Listed below are density of states near the Fermi level and defect formation energy of 13 point defects in crystals that contain silver. Every value was calculated with PBEsol using Quantum ESPRESSO.

```
crystal	crystal structure	defect	DOS within 0.4 eV of the Fermi level (states/eV per atom)	defect formation energy (eV)
Ag2F	CdI2 type	Ag interstitial, cell of 28 atoms	0.147	2.9
BaAg4Sb2	R-3m	Ag vacancy (10-fold site), cell of 27 atoms	0.211	0.4
CdAg	CsCl type	Ag-on-Cd antisite, cell of 32 atoms	0.250	0.0
Ag	fcc	N interstitial, cell of 28 atoms	0.273	3.1
MgAg	R-3m	C interstitial, cell of 33 atoms	0.303	2.5
InAg3	P-3m1	In vacancy, cell of 35 atoms	0.303	0.2
AlAg	P3m1	H interstitial, cell of 33 atoms	0.331	0.6
Mg6AgAu	P4/mmm	Au vacancy, cell of 31 atoms	0.335	2.1
Al5Ag3	Amm2	Al-on-Ag antisite (next to 4 Ag and 8 Al), cell of 32 atoms	0.344	0.0
Na3In2Ag	Fd-3m	Ag vacancy, cell of 23 atoms	0.353	0.8
In4CuAg	I422	Ag vacancy, cell of 23 atoms	0.419	0.5
CaHfAg2Sn4	P4/mmm	Ca-on-Sn antisite, cell of 32 atoms	0.430	-0.3
AgW3	Cu3Au type	W-on-Ag antisite, cell of 32 atoms	0.663	2.2
```

- In this table the density of states near the Fermi level and the defect formation energy show no clear relation.
- A clear contrast appears between the H interstitial in AlAg and the Au vacancy in Mg6AgAu: nearly equal in density of states near the Fermi level (0.331 states/eV per atom, 0.335 states/eV per atom), they differ in defect formation energy (0.6 eV, 2.1 eV).
- The W-on-Ag antisite in AgW3 shows the highest density of states near the Fermi level here (0.663 states/eV per atom), the Ag interstitial in Ag2F the lowest (0.147 states/eV per atom).

Neutral defects only: the energies assume that atoms are exchanged with the pure elements.